For 7 crystals that contain niobium, I calculated the formation energy, volume per atom, density of states near the Fermi level and density with vdW-DF-cx in SIESTA. The results are in the table below.

```
crystal    structure  formation energy (eV/atom)  volume per atom (Å³)  DOS within 0.2 eV of the Fermi level (states/eV per atom)  density (g/cm³)
NbGe2Sn        P-4m2                      0.5735                 27.76                                                        0.8             5.34
TiNbSi2         Cmmm                     -0.4767                 15.18                                                        0.5             5.39
BaCaNb2O6      Fm-3m                     -3.0979                 13.26                                                        0.3             5.75
NbO2          rutile                     -2.7319                 11.75                                                        0.5             5.88
BaNb2PbO6      Fm-3m                     -2.7143                 13.55                                                        0.3             7.68
NbWTe3S         P3m1                     -0.3807                 23.80                                                        0.7             8.04
TaNbN2        P4/mmm                     -1.3369                 10.67                                                        0.5            11.74
```

The highest formation energy belongs to NbGe2Sn (0.5735 eV/atom), and the lowest formation energy to BaCaNb2O6 (-3.0979 eV/atom). Crystals with a higher density of states near the Fermi level tend, on the whole, to have a higher formation energy as well.

For NbO2 and BaNb2PbO6 the tendency is reversed. The density of states near the Fermi level is 0.5 states/eV per atom for NbO2 and 0.3 states/eV per atom for BaNb2PbO6, while the formation energy is -2.7319 eV/atom and -2.7143 eV/atom, so that the formation energy of NbO2 is lower despite its higher density of states near the Fermi level. Averaged over the 3 crystals that contain oxygen, the formation energy is -2.8480 eV/atom. For the remaining crystals it is -0.4052 eV/atom. I should add that these calculations say nothing about whether every one of these crystals can be made. Some are known only on paper.